## Calculated net spin moments per atom of crystals that contain sodium

The table lists the net spin moments per atom of 13 crystals that contain sodium, calculated with r2SCAN in VASP 6.6.1. Input structures were relaxed with PBE+U in a separate step. Mean atomic mass is determined by the formula and was not computed.

\begin{tabular}{lrrr}
\hline
crystal & structure & mean atomic mass (u) & net moment per atom (μB) \\
\hline
Na6NiB4O10 & P-1 & 19.0 & 0.10 \\
NaVB2O6 & Pmn2\_1 & 19.2 & 0.00 \\
Na4Li2MnO4 & P4\_2/nmc & 20.4 & 0.45 \\
Na2VSi3O9 & R3 & 21.7 & 0.07 \\
KNa7Ni2O6 & C2/m & 25.8 & 0.00 \\
Na2CrCoF7 & C2/m & 26.4 & 0.27 \\
NaMnCoO4 & Pmmn & 28.7 & 0.43 \\
NaV3Mn4O12 & Im-3 & 29.4 & 1.00 \\
NaNi5F12 & Cmmm & 30.2 & 0.61 \\
Na2MnInF8 & Cmcm & 30.6 & 0.33 \\
RbNa2Mn2F7 & I4/mmm & 31.2 & 0.00 \\
NaCoRhF6 & P4\_2nm & 33.2 & 0.00 \\
NaNi2SbO4 & P4/nmm & 40.8 & 0.38 \\
\hline
\end{tabular}

Within this table, net spin moment per atom does not follow mean atomic mass in any evident way. Calculations of this type do not determine synthesisability. Several of the crystals considered may exist only on paper.